For 11 crystals that contain tin, we report the effective electron mass, effective hole mass and minimum direct gap as obtained from calculations with GLLB-SC, run in GPAW 26.7.0. The calculations start from crystal structures that had previously been relaxed with PBE. No calculation is needed for the mean atomic mass, which is obtained from the composition given by the formula. These results do not establish that all of the crystals can be made. Some of them exist only on paper.

| crystal | electron mass (mₑ) | mean atomic mass (u) | hole mass (mₑ) | minimum direct gap (eV) |
|---|---|---|---|---|
| Si9SnC2 (P3) | 0.3 | 32.96 | 0.34 | 1.623 |
| Si14GeSn (P-42m) | 0.3 | 36.53 | 0.22 | 0.638 |
| Na2SrSnO4 (P-6m2) | 0.6 | 39.54 | 2.91 | 2.455 |
| HfGeSn2O8 (Imm2) | 0.3 | 51.38 | 1.92 | 3.513 |
| SiSn3C4 (P-43m) | 0.3 | 54.03 | 0.56 | 2.415 |
| Si5Ge6Sn (P-4m2) | 0.3 | 57.91 | 0.13 | 0.616 |
| ZrSn3S8 (R-3m) | 0.5 | 58.65 | 1.06 | 1.789 |
| HfSnO4 (Cmmm) | 0.4 | 60.20 | 2.12 | 4.561 |
| Li2ZnSnSe4 (I-4) | 0.3 | 64.23 | 0.51 | 2.759 |
| TiSnPb2O6 (R3m) | 0.5 | 67.70 | 0.98 | 4.219 |
| Cs2SnICl5 (I4mm) | 0.7 | 76.52 | 1.43 | 3.274 |

The effective hole mass ranges from 0.13 mₑ for Si5Ge6Sn up to 2.91 mₑ for Na2SrSnO4. In general, the minimum direct gap follows the effective hole mass: where the effective hole mass is larger, the minimum direct gap is usually larger too. An example that runs the other way is Na2SrSnO4, whose effective hole mass of 2.91 mₑ is larger than the 0.98 mₑ of TiSnPb2O6, while its minimum direct gap, 2.455 eV, is smaller than the 4.219 eV found for TiSnPb2O6. Averaged over the 4 crystals that contain oxygen, the effective hole mass is 1.98 mₑ. For the remaining crystals the mean is 0.61 mₑ.